Data brief: band gap and maximum zone-centre phonon frequency without LO shift of crystals of space group Fm-3m

For 17 crystals of space group Fm-3m, the band gap and maximum zone-centre phonon frequency without LO shift were calculated with PBEsol using VASP. The results are tabulated below. No calculation was needed for the mean atomic mass, which followed from the formula.

| crystal | band gap (eV) | mean atomic mass (u) | max. phonon at Γ, no LO shift (cm⁻¹) |
|---|---|---|---|
| NaScTi2O6 | 1.185 | 25.97 | 927 |
| Ca2SiGeO6 | 2.096 | 27.69 | 896 |
| Ca2NiWO6 | 0.820 | 41.87 | 887 |
| TaAlSn2O6 | 1.775 | 54.13 | 844 |
| Sr2ZrSnO6 | 4.130 | 48.12 | 828 |
| Sr2SiGeO6 | 1.287 | 37.19 | 808 |
| Ba2CaMoO6 | 2.099 | 50.67 | 801 |
| Ba2SiGeO6 | 0.268 | 47.14 | 679 |
| Ba2NaClO6 | 0.879 | 42.91 | 635 |
| Cs2NaFeF6 | 1.534 | 45.86 | 477 |
| Tl2WCl6 | 0.000 | 89.48 | 353 |
| Rb2NbCl6 | 0.000 | 52.95 | 333 |
| ScTaPb2Se6 | 0.000 | 111.41 | 286 |
| Cs2NaSbCl6 | 2.967 | 62.33 | 275 |
| Fe3Pb | 0.000 | 93.68 | 225 |
| Cu3Bi | 0.000 | 99.90 | 133 |
| K3As | 0.628 | 48.05 | 124 |

The maximum zone-centre phonon frequency without LO shift mostly fell as the mean atomic mass rose across the table. TaAlSn2O6 and Cs2NaFeF6 went against this tendency. TaAlSn2O6 had the higher mean atomic mass (54.13 u against 45.86 u), yet its maximum zone-centre phonon frequency without LO shift (844 cm⁻¹) was higher than that of Cs2NaFeF6 (477 cm⁻¹). A further departure was recorded for Tl2WCl6 relative to K3As. Its mean atomic mass was higher (89.48 u against 48.05 u), and its maximum zone-centre phonon frequency without LO shift was nevertheless higher (353 cm⁻¹ against 124 cm⁻¹). Down one group of the periodic table, the maximum zone-centre phonon frequency without LO shift fell steadily: Ca2SiGeO6 896 cm⁻¹, Sr2SiGeO6 808 cm⁻¹, Ba2SiGeO6 679 cm⁻¹. With an almost equal mean atomic mass, at 47.14 u and 48.05 u, Ba2SiGeO6 and K3As still differed in the maximum zone-centre phonon frequency without LO shift, at 679 cm⁻¹ and 124 cm⁻¹.